Here are the outward shift of the neighbours, defect formation energy and maximum shift of a host atom of 9 point defects in crystals that contain titanium, as obtained from LDA calculations with GPAW.

```
crystal     crystal structure                                                            defect  mean outward shift of neighbours (Å)  defect formation energy (eV)  max. shift of a host atom (Å)
Ti2Pt2SiGe              P-4m2              Pt vacancy (next to 4 Ge and 4 Ti), cell of 23 atoms                                 −0.16                          3.15                           0.26
TiVSi4                   P2/c         Si vacancy (next to 5 Si, 2 Ti and 3 V), cell of 23 atoms                                 −0.06                          2.33                           0.24
TiC               zinc blende                                       C vacancy, cell of 31 atoms                                 −0.02                          0.36                           0.04
Hf3Ti2Ga3            P6_3/mcm                               Ti-on-Ga antisite, cell of 32 atoms                                 −0.02                          1.61                           0.10
YTi2Ga4                I4/mmm                               Ti-on-Ga antisite, cell of 28 atoms                                 −0.02                          1.17                           0.15
Ti2TaRu3               P4/mmm                               Ta-on-Ti antisite, cell of 24 atoms                                  0.02                          1.03                           0.02
Ti2Ge2SeS                P4mm  Ge-on-Ti antisite (next to 4 Ge, 1 S and 4 Se), cell of 24 atoms                                  0.05                          3.67                           0.13
BaSrTi2O6                  Cm                        Ti vacancy (site 1 of 2), cell of 29 atoms                                  0.11                         15.66                           0.23
KLaTi2O6               P4/mmm                         O vacancy (site 3 of 3), cell of 39 atoms                                  0.22                          6.22                           0.22
```

There is a tendency for the maximum shift of a host atom to be larger where the defect formation energy is higher. The Ge-on-Ti antisite in Ti2Ge2SeS and the Si vacancy in TiVSi4 go against this: the defect formation energy of the Ge-on-Ti antisite in Ti2Ge2SeS is higher (3.67 eV against 2.33 eV), yet its maximum shift of a host atom is smaller (0.13 Å against 0.24 Å). Of all entries, the Pt vacancy in Ti2Pt2SiGe has the largest maximum shift of a host atom (0.26 Å), while the maximum shift of a host atom of the Ta-on-Ti antisite in Ti2TaRu3 is smallest (0.02 Å).

Defects are taken as neutral, and atoms removed or added are exchanged with the pure elements.